Crystals that contain scandium: minimum direct gap and effective hole mass

Below are minimum direct gap and effective hole mass for 12 crystals that contain scandium, as obtained from calculations with LDA in CP2K 2026.2. The mean atomic mass is not a calculated result. It follows from the chemical formula.

| crystal | structure | minimum direct gap (eV) | mean atomic mass (u) | hole mass (mₑ) |
|---|---|---|---|---|
| Sc2AlN3 | I-4m2 | 2.29 | 26.49 | 3.8 |
| Sc4N3F3 | C2 | 2.03 | 27.88 | 2.3 |
| Sc3Ti2N3O4 | I-4m2 | 0.34 | 28.05 | 0.4 |
| Sc3GaN4 | P-43m | 1.97 | 32.58 | 2.3 |
| ScZnGaO4 | R3m | 2.41 | 34.87 | 2.3 |
| Sc4InN5 | R-3m | 1.29 | 36.47 | 0.4 |
| MgScGaSnN4 | Pm | 1.44 | 39.22 | 0.7 |
| ScInN2 | P-4m2 | 2.05 | 46.95 | 1.1 |
| Sc2Se3 | R-3m | 1.66 | 65.37 | 0.7 |
| Sc2Sb2Te3S3 | Cm | 0.86 | 81.24 | 0.2 |
| Sc2Ge2Te5 | P-3m1 | 0.65 | 97.02 | 0.5 |
| ScSbTe2Se | R3m | 0.90 | 100.18 | 0.2 |

Crystals with a larger minimum direct gap tend to have a larger effective hole mass as well. The tendency does not hold for ScInN2 compared with Sc3GaN4. With minimum direct gap values of 2.05 eV and 1.97 eV, their effective hole masses are 1.1 mₑ and 2.3 mₑ, so the effective hole mass of ScInN2 is smaller.

The comparison of Sc2Sb2Te3S3 with Sc3Ti2N3O4 runs against the tendency too: minimum direct gap is 0.86 eV for Sc2Sb2Te3S3 and 0.34 eV for Sc3Ti2N3O4, so Sc2Sb2Te3S3 has the larger minimum direct gap, but effective hole mass is 0.2 mₑ for Sc2Sb2Te3S3 and 0.4 mₑ for Sc3Ti2N3O4, which makes it smaller for Sc2Sb2Te3S3. Mean minimum direct gap: 0.80 eV for the 3 crystals that contain tellurium, 1.72 eV for the remaining ones.